**Crystals that contain selenium: degree of spin polarisation near the Fermi level and density of states near the Fermi level**

For 19 crystals that contain selenium, degree of spin polarisation near the Fermi level and density of states near the Fermi level were computed at the LDA level using CP2K and are summarized in the table.

```
crystal                degree of spin polarisation (%)  DOS within 0.2 eV of the Fermi level (states/eV per atom)
FeSe (NiAs type)                                  40.2                                                        1.0
Cr2SeS (P4mm)                                     37.5                                                        0.8
FeHSe2 (Cmcm)                                     56.7                                                        0.8
V2Se3S (P3m1)                                     14.3                                                        0.8
Mn2TeSe (P4mm)                                    52.2                                                        0.7
NaTiSeS (Pmm2)                                    72.9                                                        0.7
MnCoSe (half-Heusler)                             99.1                                                        0.5
Cr2AlCuSe6 (R3)                                   53.2                                                        0.5
Mn4PbTe4Se (R3m)                                  60.7                                                        0.5
MnFeTeSe (Pmm2)                                   27.0                                                        0.5
MnHSe2 (Cmcm)                                      6.8                                                        0.5
VAsSe4 (P-6m2)                                    17.9                                                        0.5
Cr2SeI2O (Pmm2)                                   95.8                                                        0.5
VCuSeS (Pmm2)                                     98.9                                                        0.4
MnNiSeS (Pmc2_1)                                  77.5                                                        0.4
VMoSe2S2 (P-6m2)                                   4.7                                                        0.4
CrPSe3 (C2/m)                                      5.9                                                        0.4
VMoTe2Se2 (P3m1)                                  32.4                                                        0.3
CrHSe2 (Cmcm)                                     97.7                                                        0.2
```

The data give no consistent trend linking degree of spin polarisation near the Fermi level to density of states near the Fermi level. Among the listed crystals, degree of spin polarisation near the Fermi level is highest for MnCoSe (99.1 %) and lowest for VMoSe2S2 (4.7 %).